The following table holds results for 9 crystals that contain oxygen, namely their volume per atom, minimum direct gap and formation energy. These were computed with r2SCAN+D3(BJ)-ATM in the unnamed code. Unlike the other columns, the mean atomic mass needs no calculation, since it is fixed by the formula alone.

```
crystal    structure  mean atomic mass (u)  volume per atom (Å³)  minimum direct gap (eV)  formation energy (eV/atom)
SiO2          P3_221                 20.03                 12.39                      6.9                      -3.039
WSi3O8          Immm                 33.01                  8.66                      0.3                      -2.502
SrMgO2        P4/mmm                 35.98                 13.83                      2.7                      -2.630
KNbO3            R3m                 36.00                 12.91                      3.6                      -2.809
TiSnO4         I-4m2                 38.43                 12.55                      3.1                      -2.544
Sr2NbInO6      Fm-3m                 47.90                 13.57                      4.2                      -2.899
ZnSn3O4         Pmm2                 60.69                 17.18                      2.0                      -1.332
BaCaHf2O6      I-42m                 63.04                 13.64                      4.7                      -3.644
Ta2O5           C2/c                 63.13                 11.89                      3.9                      -3.102
```

Across most of the table, the crystals with a larger minimum direct gap are the ones with a lower formation energy. BaCaHf2O6 and SiO2 are one counterexample. The minimum direct gap of SiO2 (6.9 eV) is larger than that of BaCaHf2O6 (4.7 eV), but the formation energy of SiO2 (-3.039 eV/atom) is higher than that of BaCaHf2O6 (-3.644 eV/atom).